## Densities for a set of crystals of space group I-4m2 that contain nitrogen

For 8 crystals of space group I-4m2 that contain nitrogen, the densities were calculated with r2SCAN, using the unnamed code, and are given below. The mean atomic mass was obtained from the formula of each crystal, not from the calculations.

```
crystal  density (g/cm³)  mean atomic mass (u)
AlN                  3.3                    20
AlB2N3               3.4                    15
BN                   3.5                    12
B3AsN2               4.6                    23
B3As2N               5.0                    33
Ga3As2N              5.6                    62
Ga3AsN2              5.9                    52
GaIn2N3              6.7                    57
```

The calculated density was highest for GaIn2N3 (6.7 g/cm³) and lowest for AlN (3.3 g/cm³). The density tended to follow the mean atomic mass. Crystals whose mean atomic mass was higher generally showed a higher density. AlN and BN went against this. With a mean atomic mass of 20 u, AlN exceeded BN, at 12 u, yet the density of AlN was 3.3 g/cm³ and thus lower than the 3.5 g/cm³ of BN. Compared with BN, AlN had heavier atoms but a larger volume per atom (10.43 Å³ against 5.88 Å³), and this made it the less dense of the two. The 3 crystals that contain gallium had a mean density of 6.1 g/cm³, the others one of 4.0 g/cm³.